Calculated mean nearest-neighbour distance and surface energy of films with (010) faces that contain nitrogen

The table lists the mean nearest-neighbour distance and surface energy of 13 films with (010) faces that contain nitrogen, calculated with PET-MAD-S 1.6 in UPET.

| crystal | crystal structure | film | mean nearest-neighbour distance (Å) | surface energy (J/m²) |
|---|---|---|---|---|
| Sc2InN3(010) | Immm | 6.9 Å | 2.233 | 1.2 |
| Zr2NbCN2(010) | Imm2 | 4.5 Å | 2.192 | 1.6 |
| Sc2AlIn2N5(010) | Imm2 | 9.2 Å | 2.170 | 1.1 |
| ZrHfTiN3(010) | Imm2 | 8.9 Å | 2.147 | 1.4 |
| HfTiN2(010) | C2/m | 6.1 Å | 2.063 | 3.0 |
| TiMo3N2(010) | Imm2 | 6.3 Å | 2.059 | 2.1 |
| Ta3CN2(010) | Amm2 | 9.2 Å | 2.049 | 3.1 |
| AlGa2P2N(010) | Cm | 5.5 Å | 2.036 | 1.0 |
| Ti2Al2CN(010) | Imm2 | 8.3 Å | 2.029 | 1.5 |
| Sc2GaInN4(010) | P2_1/m | 6.3 Å | 2.001 | 2.1 |
| AlGa3PN3(010) | Cm | 5.0 Å | 1.925 | 1.2 |
| AlBAsN(010) | Cm | 6.6 Å | 1.652 | 0.9 |
| AlB3PN3(010) | Cm | 4.2 Å | 1.554 | 1.3 |

No consistent trend connects the mean nearest-neighbour distance with the surface energy in this table. Of all entries, the largest mean nearest-neighbour distance belongs to Sc2InN3(010) (2.233 Å) and the smallest mean nearest-neighbour distance to AlB3PN3(010) (1.554 Å). A close match in mean nearest-neighbour distance between TiMo3N2(010) (2.059 Å) and Ta3CN2(010) (2.049 Å) does not extend to the surface energy, which is 2.1 J/m² and 3.1 J/m² respectively.